# Calculated density and volume per atom of crystals that contain tellurium

The table below lists the calculated density and volume per atom of 8 crystals that contain tellurium, obtained with rev-vdW-DF2 in VASP. Only the mean atomic mass was obtained without calculation, simply from the formula.

| crystal | mean atomic mass (u) | density (g/cm³) | volume per atom (Å³) |
|---|---|---|---|
| Re2W2Te5S3 (Pm) | 123 | 9.01 | 22.65 |
| WTeS (P-3m1) | 114 | 8.86 | 21.46 |
| Mo4Te3Se5 (Pm) | 97 | 7.17 | 22.43 |
| Sn2TeSe (R-3m) | 111 | 6.22 | 29.66 |
| ScGeSbTe4 (Cm) | 107 | 5.80 | 30.64 |
| Ge2Sn2Te2SeS (Pm) | 94 | 5.70 | 27.27 |
| Cr4Te3Cl4O (Pmm2) | 62 | 4.61 | 22.46 |
| P8TeSe11 (P1) | 62 | 4.15 | 24.92 |

- Reading down the column, Re2W2Te5S3 has the highest density, 9.01 g/cm³, and P8TeSe11 the lowest, 4.15 g/cm³.
- Density and mean atomic mass tend to move together here, a higher density mostly coming with a higher mean atomic mass.
- Mo4Te3Se5 runs against this trend. Its density is higher than that of Sn2TeSe (7.17 g/cm³ against 6.22 g/cm³), yet its mean atomic mass is lower (97 u against 111 u).
- Why is Sn2TeSe less dense than Mo4Te3Se5 despite its heavier atoms? Each atom occupies more space (29.66 Å³ against 22.43 Å³), and since density is mean atomic mass over volume per atom, this outweighs the extra mass.
- Averaged over the 3 crystals that contain sulfur, the density comes to 7.86 g/cm³, compared with 5.59 g/cm³ for the rest.

Not all of the crystals here need be makeable, and calculations of this kind cannot settle that. Some exist only on paper.